Listed below are the calculated formation energy, volume per atom and density of 13 crystals of space group Pmmm. The calculations were done with LDA in VASP 6.6.1. No calculation is needed for the mean atomic mass, which follows from the formula.

| crystal | formation energy (eV/atom) | volume per atom (Å³) | mean atomic mass (u) | density (g/cm³) |
|---|---|---|---|---|
| SiGeSn6O16 | −2.14 | 11.0 | 44.5 | 6.7 |
| Hg3SiTe | 0.12 | 24.0 | 151.5 | 10.5 |
| YAl3N4 | −1.47 | 9.8 | 28.2 | 4.8 |
| Al8CuAg6Pt | −0.18 | 15.2 | 70.1 | 7.7 |
| Pt3GeS4 | −0.37 | 18.8 | 98.3 | 8.7 |
| HfTi7Si8 | −0.61 | 14.2 | 46.1 | 5.4 |
| CsPbI2Br | −1.34 | 41.5 | 134.8 | 5.4 |
| MnFe2CoNi8 | −0.04 | 10.3 | 57.9 | 9.3 |
| YScGa10Pt2 | −0.59 | 17.1 | 87.2 | 8.5 |
| Ti7TaSi8 | −0.58 | 14.0 | 46.3 | 5.5 |
| Ti2SiGe | −0.57 | 14.5 | 49.1 | 5.6 |
| Ta3MoC4 | −0.47 | 10.6 | 85.9 | 13.4 |
| VWSi2 | −0.14 | 13.2 | 72.7 | 9.1 |

At the two ends of the range in density are Ta3MoC4, with 13.4 g/cm³, and YAl3N4, with 4.8 g/cm³. Looking down the table, one sees that the density mostly follows the formation energy: crystals with a higher formation energy usually have a higher density. A comparison of HfTi7Si8 with SiGeSn6O16 runs against this tendency: HfTi7Si8 has a higher formation energy (−0.61 eV/atom against −2.14 eV/atom), and yet its density, 5.4 g/cm³, is lower than the 6.7 g/cm³ of SiGeSn6O16. The tendency is broken again by VWSi2 and Ta3MoC4. For VWSi2 we find a higher formation energy than for Ta3MoC4, namely −0.14 eV/atom against −0.47 eV/atom, and yet a density of 9.1 g/cm³, which is lower than the 13.4 g/cm³ found for Ta3MoC4. Averaged over the 3 crystals that contain titanium, the density is 5.5 g/cm³. For the others, the mean is 8.4 g/cm³.